# Formation energies computed for crystals of space group C2/m

What follows are calculated formation energies for 10 crystals of space group C2/m. I did the calculations in GPAW 26.7.0 at the PBE level. Unlike the other columns, the mean atomic mass needs no calculation. The formula determines it.

| crystal | formation energy (eV/atom) | mean atomic mass (u) |
|---|---|---|
| Mg5Al2 | 0.0100 | 25.1 |
| ZrNb2N3 | −1.2604 | 53.2 |
| HfMo3N4 | −0.6421 | 65.3 |
| SiGe6 | 0.0124 | 66.3 |
| Zr4Hf2C3N3 | −1.3930 | 66.7 |
| MgZnGeSe4 | −0.4606 | 68.3 |
| Hf3CN2 | −1.5020 | 95.9 |
| Hf2Te2SeS | −1.1124 | 120.5 |
| Pb12TeSeS10 | −0.5249 | 125.6 |
| Pb3TeSe2 | −0.4985 | 151.2 |

In this table, formation energy does not follow mean atomic mass in any consistent direction. The spread in formation energy is set by SiGe6, at 0.0124 eV/atom, and Hf3CN2, at −1.5020 eV/atom.